### Crystals of space group P3m1 and their calculated maximum atomic spin moments

The following table holds calculated values. It gives the maximum atomic spin moments for 10 crystals of space group P3m1. The calculations used r2SCAN+rVV10 in VASP 6.6.1. All structures had already been relaxed with PBE. This is a different method from the one used for the values. The formula of each crystal gives its mean atomic mass. No calculation is involved in that value.

```json
[
  {"crystal": "MnCdTe2", "max. spin moment of an atom (μB)": 4.4, "mean atomic mass (u)": 105.64},
  {"crystal": "MnCdPI", "max. spin moment of an atom (μB)": 4.1, "mean atomic mass (u)": 81.31},
  {"crystal": "TaNb2Co8Mo", "max. spin moment of an atom (μB)": 1.8, "mean atomic mass (u)": 77.85},
  {"crystal": "EuSnN2", "max. spin moment of an atom (μB)": 6.3, "mean atomic mass (u)": 74.67},
  {"crystal": "LaGdO3", "max. spin moment of an atom (μB)": 6.8, "mean atomic mass (u)": 68.83},
  {"crystal": "EuGeN2", "max. spin moment of an atom (μB)": 6.3, "mean atomic mass (u)": 63.15},
  {"crystal": "ZrHfCrN3", "max. spin moment of an atom (μB)": 2.4, "mean atomic mass (u)": 60.62},
  {"crystal": "MnCdS2", "max. spin moment of an atom (μB)": 4.4, "mean atomic mass (u)": 57.87},
  {"crystal": "EuSiN2", "max. spin moment of an atom (μB)": 6.5, "mean atomic mass (u)": 52.01},
  {"crystal": "LaTiFe2O6", "max. spin moment of an atom (μB)": 3.9, "mean atomic mass (u)": 39.45}
]
```

The maximum atomic spin moment does not follow the mean atomic mass in any clear way here.